I ran PBE+U calculations in VASP 6.6.1 for 7 crystals of four elements, and the table gives the resulting net spin moment per atom, band gap on the k-point mesh and volume per atom. Zero stands for any gap under 0.1 eV.

```
crystal       structure  net moment per atom (μB)  gap on the k-point mesh (eV)  volume per atom (Å³)
Na2MnNiF6           R-3                       0.3                          3.79                 12.87
Cs3V2O2F7          C2/c                       0.1                          2.90                 19.88
CsGdGeS4     P2_12_12_1                       1.0                          2.41                 29.20
ScMnAl2O6            Pc                       0.4                          0.67                 10.08
Rb2FeCoF6         Fm-3m                       0.7                          0.30                 14.97
CaLuMn2O6        Pmc2_1                       0.7                          0.00                 11.01
BaMn4Co3O12        Im-3                       1.1                          0.00                 10.63
```

BaMn4Co3O12 had the largest net spin moment per atom in the table (1.1 μB), and Cs3V2O2F7 had the smallest net spin moment per atom (0.1 μB). There was a general tendency for a larger band gap on the k-point mesh to go with a smaller net spin moment per atom.

This did not hold for CsGdGeS4 compared with Rb2FeCoF6. With a larger band gap on the k-point mesh of 2.41 eV against 0.30 eV, CsGdGeS4 still had a larger net spin moment per atom, 1.0 μB against 0.7 μB. Taking only the 3 crystals that contain fluorine, I got a mean net spin moment per atom of 0.4 μB. The others gave a mean of 0.8 μB. Whether all of these crystals can be made was not something the calculations could show, and a few exist only on paper.